Calculated values of mean nearest-neighbour distance and work function for films with (10-11) faces

For 12 films with (10-11) faces, I calculated the mean nearest-neighbour distance and work function with PBEsol as implemented in the unnamed code. The results are collected in the following table.

```
crystal          crystal structure                     film  mean nearest-neighbour distance (Å)  work function (eV)
Pt4Os(10-11)                  R-3m                    7.1 Å                               2.6283               5.633
Pt3Ru2(10-11)                 R-3m                    7.0 Å                               2.5785               5.324
Fe2O3(10-11)                  R-3c                    5.8 Å                               1.8048               5.195
Te(10-11)                   P3_121                   19.2 Å                               2.8932               4.727
HfFe6Ge6(10-11)             P6/mmm                    7.5 Å                               2.4326               4.648
Ag(10-11)                 P6_3/mmc                   11.4 Å                               2.8217               4.502
AlB2(10-11)                      –  10 Å, Al at the surface                               1.8957               4.357
InFe4Sn3(10-11)                  –   8 Å, In at the surface                               2.5423               4.282
In4Te3(10-11)                 R-3m                    7.4 Å                               2.9729               4.179
ZrB2(10-11)                 P6/mmm                   12.9 Å                               2.0212               4.175
Mo2O3(10-11)                  R-3c                    9.7 Å                               1.9872               3.969
LiAg3(10-11)              P6_3/mmc                   10.1 Å                               2.7295               3.593
```

The mean nearest-neighbour distance ranges from 1.8048 Å for Fe2O3(10-11) to 2.9729 Å for In4Te3(10-11). Within this set, the mean nearest-neighbour distance and the work function vary without any evident connection.